Below you will find 18 point defects in crystals that contain silver with their outward shift of the neighbours, maximum shift of a host atom and defect formation energy, all of them computed with PET-OMat-S in UPET 0.3.1.

```
crystal     crystal structure                                                                               defect  mean outward shift of neighbours (Å)  max. shift of a host atom (Å)  defect formation energy (eV)
NaAgCl2                  P2/m                                           Na vacancy (site 2 of 2), cell of 23 atoms                                   0.1                           0.22                         3.436
Zr2Ag                  I4/mmm                                                         Zr vacancy, cell of 26 atoms                                   0.0                           0.12                         2.461
CeZnAgAs2                P3m1                                    Ag-on-As antisite (4-fold site), cell of 30 atoms                                   0.1                           0.10                         2.324
TaCr3Ag2S8               R-3m                                  S vacancy (next to 1 Ag and 3 Cr), cell of 27 atoms                                  −0.4                           1.70                         2.029
InAgSe2                 I-42d                                                  Ag-on-In antisite, cell of 32 atoms                                   0.0                           0.11                         1.995
Ti6AgAu                 Fm-3m                                                         Ti vacancy, cell of 31 atoms                                  −0.1                           0.12                         1.799
LiAg                     P3m1                                           Ag vacancy (site 2 of 2), cell of 35 atoms                                   0.0                           0.06                         0.835
Ag2O3                    Fdd2                                            O vacancy (3-fold site), cell of 29 atoms                                   0.0                           0.72                         0.799
K2AgBi                   Cmcm                                                         Ag vacancy, cell of 31 atoms                                  −0.1                           0.11                         0.685
Ag5Au3                  P-6m2                                           Ag vacancy (site 2 of 3), cell of 23 atoms                                   0.0                           0.05                         0.685
Cu3Ag3Sn2                  Pm                                    Sn-on-Ag antisite (site 1 of 3), cell of 32 atoms                                   0.0                           0.36                         0.576
AgAu3              Cu3Au type                                                         Au vacancy, cell of 31 atoms                                   0.0                           0.08                         0.527
Al3Ag                  P4/mmm  Al vacancy (next to 12 Al), −1% biaxial strain in the (001) plane, cell of 31 atoms                                   0.0                           0.06                         0.504
Al6Ag                    C2/m                                Al vacancy (next to 1 Ag and 11 Al), cell of 27 atoms                                   0.0                           0.07                         0.494
AlGaAg2Te4                I-4                                           Ag vacancy (site 2 of 2), cell of 31 atoms                                  −0.2                           0.19                         0.412
AlCuAg                   P3m1                                                  Ag-on-Al antisite, cell of 27 atoms                                   0.0                           0.16                         0.173
Al4Ni2AgRu               R-3m                                                  Ru-on-Ni antisite, cell of 32 atoms                                   0.0                           0.03                        −0.196
Al2NiAgRu                I4mm                                                  Al-on-Ag antisite, cell of 25 atoms                                   0.0                           0.14                        −1.757
```

Comparing the outward shift of the neighbours with the maximum shift of a host atom, there is no clear relation between them for this set of crystals. These are neutral defects, and the energies count atoms as exchanged with the pure elements.